Overview of elastic constant C13 and band gap in crystals that contain indium

Unnamed-code calculations at the PBE level provide the elastic constant C13 and band gap listed here for 16 crystals that contain indium.

```
crystal       structure  C13 (GPa)  band gap (eV)
ScAlIn2O6         P-6m2     104.23            2.1
AlGaIn2O6         P-6m2     122.72            1.6
Zn2AlGaIn2O8        R3m     113.74            1.4
YGaIn2O6          P-6m2      90.62            1.3
Zn4AlInO7      P6_3/mmc     100.81            1.2
In2O3              R-3c      98.89            1.0
CuInS2         P6_3/mmc      44.53            0.8
YIn2N3            P-3m1      80.28            0.7
AlInAsP            P3m1      31.86            0.6
Al3GaIn2As6        P3m1      27.77            0.2
GaInAsP             R3m      29.52            0.2
InPt5Pb          P4/mmm     121.97            0.0
LiInC12          P6/mmm       2.36            0.0
InBSbAs             R3m      17.92            0.0
GaIn2As2P          P3m1      28.99            0.0
In3AsN2           I-4m2      74.25            0.0
```

The table shows a tendency for a larger band gap to go along with a higher elastic constant C13. Against the tendency, CuInS2 has a larger band gap than InPt5Pb (0.8 eV against 0.0 eV) and still an elastic constant C13 that is lower, 44.53 GPa against 121.97 GPa.